Elastic constant C11, Poisson's ratio and elastic constant C13 across crystals that contain iron

Here we report the elastic constant C11, Poisson's ratio and elastic constant C13 for 14 crystals that contain iron, all calculated with PET-OMat-S using UPET.

<table>
<tr><th>crystal</th><th>C11 (GPa)</th><th>Poisson's ratio</th><th>C13 (GPa)</th></tr>
<tr><td>La2Al3Fe (R-3m)</td><td>119</td><td>0.271</td><td>48</td></tr>
<tr><td>InFe2Co (P4/mmm)</td><td>169</td><td>0.325</td><td>101</td></tr>
<tr><td>FeNi3S8 (R-3)</td><td>199</td><td>0.253</td><td>64</td></tr>
<tr><td>DyFeCo4 (P-6m2)</td><td>202</td><td>0.307</td><td>94</td></tr>
<tr><td>Fe2Co3Cu3 (P-4m2)</td><td>204</td><td>0.312</td><td>139</td></tr>
<tr><td>Fe4Co5Ni (P4/mmm)</td><td>216</td><td>0.331</td><td>155</td></tr>
<tr><td>FeCoNi2Si8 (P4mm)</td><td>219</td><td>0.345</td><td>122</td></tr>
<tr><td>Fe2Pd3Pt3 (P4mm)</td><td>233</td><td>0.312</td><td>140</td></tr>
<tr><td>FeNi3CuPt3 (P-4m2)</td><td>246</td><td>0.322</td><td>152</td></tr>
<tr><td>ScFe2BiO6 (R3)</td><td>262</td><td>0.300</td><td>81</td></tr>
<tr><td>FeCo2Ni (P3m1)</td><td>272</td><td>0.304</td><td>71</td></tr>
<tr><td>LaAlFe2O6 (R3)</td><td>281</td><td>0.314</td><td>92</td></tr>
<tr><td>AlFe3O6 (R3)</td><td>346</td><td>0.292</td><td>121</td></tr>
<tr><td>Fe3RuC4 (R3)</td><td>388</td><td>0.257</td><td>78</td></tr>
</table>

FeCoNi2Si8 has the highest Poisson's ratio in the table, at 0.345, and FeNi3S8 has the lowest, at 0.253. In most cases, a crystal whose elastic constant C13 is higher also has a higher Poisson's ratio. Fe2Pd3Pt3 breaks the pattern relative to InFe2Co. Its elastic constant C13 is higher (140 GPa against 101 GPa), while its Poisson's ratio is lower (0.312 against 0.325). The elastic constant C13 of FeNi3CuPt3 (152 GPa) is higher than that of FeCoNi2Si8 (122 GPa), and still the Poisson's ratio of FeNi3CuPt3, 0.322, is lower than the 0.345 of FeCoNi2Si8. This pair also runs against the tendency. The 6 crystals that contain cobalt have a mean Poisson's ratio of 0.321. The others average 0.290. These results describe crystals that may or may not be made in practice, and some of them exist only on paper.